**Table of volume per atom and formation energy for crystals of space group P-6**

Calculations with SCAN in VASP 6.6.1 supplied the volume per atom and formation energy of the 9 crystals of space group P-6 shown in the table.

```
crystal	volume per atom (Å³)	formation energy (eV/atom)
TaNb4VN6	11.024	-1.305
ZrTaC2	13.418	-0.101
TaNbC2	12.275	-0.081
Pd6SiGe2	14.635	-0.653
Nb5VN6	11.041	-1.315
Ta5VN6	10.959	-1.281
TaMoC2	11.453	0.015
Pt6SiGe2	14.804	-0.519
LiY3TeSeS3	36.352	-1.651
```

Knowing the volume per atom of one of these crystals gives little indication of its formation energy.